## Results for crystals of space group P3m1: band gaps

The table lists the band gaps of 12 crystals of space group P3m1, calculated with HSE06@PBE in GPAW. The crystal structures were relaxed beforehand with LDA. Only the mean atomic mass is not a calculated value. It is derived from the formula.

```
crystal      band gap (eV)  mean atomic mass (u)
In2AsP                0.91                 83.88
Zn6SeS5               2.95                 52.63
Si5GeC6               2.60                 23.76
Zn8Te2Se3S3           1.28                 69.46
Mg3ZnO4               4.05                 25.29
Si3GeO8               6.76                 23.74
ZnCdSe2               1.75                 83.93
SiC                   2.97                 20.05
AlGaIn4N6             1.35                 53.34
Mg5HgTe6              1.70                 90.64
ZnPbTeSe              0.78                119.79
Mg3ZnSe4              3.06                 56.77
```

The mean atomic mass and the band gap tend to move in opposite directions: where the mean atomic mass is higher, the band gap is usually smaller. Compare Mg3ZnSe4 and Si5GeC6: the mean atomic mass of Mg3ZnSe4 is higher (56.77 u against 23.76 u), while its band gap of 3.06 eV is larger than the 2.60 eV of Si5GeC6. Mg3ZnO4 and SiC form a further exception. Mg3ZnO4's mean atomic mass is higher, at 25.29 u against 20.05 u, and still its band gap is larger: 4.05 eV against 2.97 eV for SiC.